Listed below are 13 indium-doped crystals with their distance to the site's neighbours and change in volume per atom, as calculated with PET-OMat-S in UPET 0.3.1.

```
crystal	crystal structure	defect	mean distance to neighbours (Å)	change in volume (%)
CaMnF4	I4/mcm	In-doped, cell of 24 atoms	2.425	2.332
MgZnO2	C2/m	In-doped, cell of 36 atoms	2.218	3.115
MgPd2Pt5	I4/mmm	In-doped, cell of 32 atoms	2.838	0.989
Ba3LiN	P6_3/mmc	In-doped, cell of 30 atoms	4.146	-2.023
SnSe	rock salt	In-doped, cell of 32 atoms	3.044	-0.279
LaMn2Ge2	I4/mmm	In-doped, cell of 25 atoms	2.619	2.532
Zn3CdTe2Se2	Pm	In-doped, cell of 32 atoms	2.785	2.043
Si2GeN4	Cc	In-doped, cell of 28 atoms	2.074	3.539
SiGe	P3m1	In-doped, cell of 36 atoms	2.594	1.696
Pb3TeSeS	P3m1	In-doped, cell of 24 atoms	3.008	-1.037
Cu	hcp	In-doped, +1.5% biaxial strain in the (0001) plane, cell of 36 atoms	2.641	1.304
AlFe3	Fm-3m	In-doped, cell of 32 atoms	2.580	2.204
Pd	fcc	In-doped, cell of 27 atoms	2.806	1.041
```

In-doped Si2GeN4 showed the largest change in volume per atom in the table (3.539 %), while the smallest change in volume per atom, -2.023 %, was found for In-doped Ba3LiN. The crystals with the larger distance to the site's neighbours generally had the smaller change in volume per atom. The tendency did not hold for In-doped LaMn2Ge2 and In-doped AlFe3. With a larger distance to the site's neighbours (2.619 Å against 2.580 Å), In-doped LaMn2Ge2 nevertheless had the larger change in volume per atom of the two (2.532 % against 2.204 %). Taken separately, the 3 crystals that contain germanium averaged 2.589 % in change in volume per atom, while the others averaged 0.969 %.